Results for crystals of space group R3 that contain sulfur: Poisson's ratio, mean nearest-neighbour distance and shear modulus

Below are Poisson's ratio, mean nearest-neighbour distance and shear modulus for 14 crystals of space group R3 that contain sulfur, as obtained from calculations with PET-OMat-S in UPET 0.3.1.

```
crystal    Poisson's ratio  mean nearest-neighbour distance (Å)  shear modulus (GPa)
Pd4Se7S             0.4219                               2.4510                 13.0
Y3Au3SeS5           0.3791                               2.5897                 12.1
Ga3InS6             0.3690                               2.4314                 21.8
GaIn3S6             0.3581                               2.5286                 22.5
Y3Au3Se5S           0.3479                               2.6677                 11.2
Ni3SeS              0.3245                               2.2836                 46.6
Mg2NbAlS6           0.3219                               2.3904                 20.4
Al2GaInS6           0.3108                               2.4284                 36.5
Mn3SO6              0.3071                               1.8328                 58.2
Al3GaS6             0.2938                               2.4003                 44.1
NbCr2AlS6           0.2325                               2.3948                 47.6
Fe4Te7S             0.2270                               2.5190                 68.8
Fe4Te3S5            0.2205                               2.3487                 87.7
Fe4TeS7             0.1874                               2.2567                118.6
```

Fe4TeS7 has the highest shear modulus, at 118.6 GPa. Y3Au3Se5S has the lowest, at 11.2 GPa. Poisson's ratio and shear modulus tend to move in opposite directions here. Crystals with a higher Poisson's ratio mostly show a lower shear modulus. Pd4Se7S and Y3Au3Se5S do not follow this tendency. Pd4Se7S has the higher Poisson's ratio (0.4219 against 0.3479), but its shear modulus is higher (13.0 GPa against 11.2 GPa). The 3 crystals that contain tellurium have a mean shear modulus of 91.7 GPa. For the others the mean is 30.4 GPa.